For 6 crystals that contain gadolinium, we calculated the net spin moment per atom and Fermi velocity with PBEsol, using FLEUR. The results are collected in the table below. The crystal structures had been relaxed with LDA before these calculations. The mean atomic mass is not produced by the calculations but is fixed by the formula.

| crystal | net moment per atom (μB) | mean atomic mass (u) | mean Fermi velocity (×10⁵ m/s) |
|---|---|---|---|
| GdSb (rock salt) | 3.49 | 139.50 | 5.9 |
| GdAu (CsCl type) | 3.56 | 177.11 | 5.1 |
| GdAg (CsCl type) | 3.62 | 132.56 | 4.2 |
| GdZn (CsCl type) | 3.76 | 111.31 | 3.6 |
| GdSc (CsCl type) | 3.58 | 101.10 | 3.3 |
| BaGd (CsCl type) | 3.86 | 147.29 | 1.8 |

Of all the entries, BaGd reaches the largest net spin moment per atom (3.86 μB), while GdSb has the smallest net spin moment per atom (3.49 μB). On the whole, the Fermi velocity falls as the net spin moment per atom rises. One exception is given by GdAg and GdSc: the net spin moment per atom is larger for GdAg (3.62 μB) than for GdSc (3.58 μB), while the Fermi velocity is higher for GdAg (4.2 ×10⁵ m/s) than for GdSc (3.3 ×10⁵ m/s).